Below are the volume per atom and band gap of 8 crystals that contain oxygen. All values were calculated with TPSS using VASP 6.6.1.

\begin{tabular}{lrrr}
\hline
crystal & structure & volume per atom (Å³) & band gap (eV) \\
\hline
WSiO4 & P-42\_1m & 9.42 & 0.169 \\
Mg2SiO4 & spinel & 9.51 & 5.019 \\
SnO2 & fluorite & 11.02 & 0.198 \\
ZrHfTi6O16 & Pmmm & 11.16 & 2.007 \\
TiSnO3 & cubic perovskite & 12.10 & 1.057 \\
CdO & rock salt & 13.34 & 0.000 \\
La2CuO4 & I4/mmm & 13.51 & 0.000 \\
Sc6O & P-31m & 20.64 & 0.000 \\
\hline
\end{tabular}

On the whole, the band gap goes down as the volume per atom goes up, although some crystals may not fit the trend. A case that breaks the pattern is ZrHfTi6O16 next to WSiO4. Its volume per atom is larger, 11.16 Å³ compared with 9.42 Å³, and still its band gap is larger, 2.007 eV compared with 0.169 eV.